## Calculated density of states near the Fermi level and maximum atomic spin moment of point defects in crystals that contain barium

The table lists the density of states near the Fermi level and maximum atomic spin moment of 7 point defects in crystals that contain barium, calculated with r2SCAN+rVV10 in the unnamed code. Before the property calculations, each structure was relaxed with r2SCAN.

| crystal | crystal structure | defect | DOS within 0.4 eV of the Fermi level (states/eV per atom) | max. spin moment of an atom (μB) |
|---|---|---|---|---|
| Ba2RuPbO6 | I4/m | O vacancy (6-fold site), cell of 29 atoms | 0.128 | 1.788 |
| BaFe2As2 | I4/mmm | Fe vacancy, cell of 24 atoms | 0.614 | 2.830 |
| Ba2NbFeO6 | P4/mmm | Cu interstitial, cell of 31 atoms | 0.171 | 3.684 |
| Ba2FeBiO6 | Fm-3m | O vacancy, cell of 29 atoms | 0.098 | 3.338 |
| BaFeO3 | P6_3/mmc | S-doped, cell of 30 atoms | 0.247 | 3.777 |
| Ba2ZrRuO6 | P4/mmm | Cs-doped, cell of 40 atoms | 0.194 | 1.358 |
| Ba4LaRu3O12 | C2/m | Mn-doped, cell of 40 atoms | 0.238 | 2.521 |

The Fe vacancy in BaFe2As2 has the highest density of states near the Fermi level (0.614 states/eV per atom) and the O vacancy in Ba2FeBiO6 the lowest density of states near the Fermi level (0.098 states/eV per atom). Within these crystals, the maximum atomic spin moment gives little guide to the density of states near the Fermi level.